### A table of crystals that contain indium with their minimum direct gaps

Below are 14 crystals that contain indium. Their minimum direct gaps come from HSE03 calculations carried out in VASP. All structures were taken after a relaxation with PBE+D3(BJ). The mean atomic mass is not a result of the calculations. It follows from the formula.

| crystal | structure | minimum direct gap (eV) | mean atomic mass (u) |
|---|---|---|---|
| InSe | R3m | 0.891 | 97 |
| GaInS2 | P-6m2 | 1.751 | 62 |
| Ga3InTeSe3 | P3m1 | 0.811 | 86 |
| ScInCS | P3m1 | 1.534 | 51 |
| In2TeSe | R3m | 0.495 | 109 |
| GaIn3Se4 | Pm | 0.891 | 91 |
| TaInCl8 | P2 | 3.583 | 58 |
| GaInSe2 | P-6m2 | 1.106 | 86 |
| GaInSe2 | R3m | 0.823 | 86 |
| InSb3Te3Se3 | Cm | 0.751 | 110 |
| InSe | C2/m | 1.598 | 97 |
| GaInSe2 | Cm | 1.085 | 86 |
| GaInSeS | R3m | 1.131 | 74 |
| GaIn3Te2Se2 | P3m1 | 0.667 | 103 |

- A larger minimum direct gap tends to go with a lower mean atomic mass in this table.
- InSe (C2/m) and Ga3InTeSe3 go against this tendency: InSe (C2/m) has the larger minimum direct gap (1.598 eV against 0.811 eV), yet its mean atomic mass, 97 u, is higher than that of Ga3InTeSe3, 86 u.
- Averaged over the 11 crystals that contain selenium, the minimum direct gap is 0.932 eV. For the remaining crystals the mean is 2.289 eV.
- The largest minimum direct gap belongs to TaInCl8, at 3.583 eV. The smallest belongs to In2TeSe, at 0.495 eV.